Point defects in crystals that contain aluminium: calculated density of states near the Fermi level and substitution energy

For 17 point defects in crystals that contain aluminium, the density of states near the Fermi level and substitution energy given below were computed with GPAW 26.7.0 at the PBE level.

| crystal | crystal structure | defect | DOS within 0.4 eV of the Fermi level (states/eV per atom) | substitution energy (eV) |
|---|---|---|---|---|
| TaNb3Al12 | Pmmm | Zr-doped, cell of 32 atoms | 0.202 | −0.076 |
| Ti4AlGeC2 | P-6m2 | Hg-doped, −1.2% biaxial strain in the (0001) plane, cell of 32 atoms | 0.418 | 0.651 |
| Al4CuRh | I422 | Zn-doped, cell of 24 atoms | 0.418 | 0.468 |
| Ti4Al3Ga | Pmmm | Zr-doped, cell of 32 atoms | 0.850 | 0.025 |
| Al | fcc | Ag-doped, cell of 36 atoms | 0.396 | 0.106 |
| Al4W | I4/m | Ta-doped, cell of 25 atoms | 0.467 | −0.324 |
| Al2AsP | P-3m1 | Be-doped, cell of 48 atoms | 0.222 | 1.195 |
| ScAlAs2 | R-3m | Sn-doped, cell of 28 atoms | 0.286 | 1.006 |
| Ti2NbAlRu4 | R-3m | Pb-doped, cell of 32 atoms | 0.280 | 2.704 |
| Al6Co5Ru | P4/mmm | Ir-doped, cell of 24 atoms | 0.392 | −0.676 |
| TiTaAl6 | P4/mmm | V-doped, +1% biaxial strain in the (001) plane, cell of 32 atoms | 0.314 | 0.559 |
| Al5AuW2 | P4/mmm | Zn-doped, cell of 32 atoms | 0.261 | −0.924 |
| AlPt3 | I4/mcm | Ge-doped, cell of 32 atoms | 0.507 | 1.386 |
| AlMo3 | Pm-3n | Ag-doped, cell of 32 atoms | 0.486 | 2.474 |
| SrAl2Si2 | P-3m1 | Y-doped, cell of 30 atoms | 0.160 | −0.276 |
| Al3Pd4Ge | R3 | Si-doped, cell of 32 atoms | 0.219 | −0.278 |
| AlB4Sb5 | R3m | S-doped, cell of 30 atoms | 0.161 | 1.008 |

Among the crystals considered, Zr-doped Ti4Al3Ga has the highest density of states near the Fermi level (0.850 states/eV per atom), while Y-doped SrAl2Si2 has the lowest (0.160 states/eV per atom). A comparison of the substitution energy with the density of states near the Fermi level yields no discernible pattern across this set.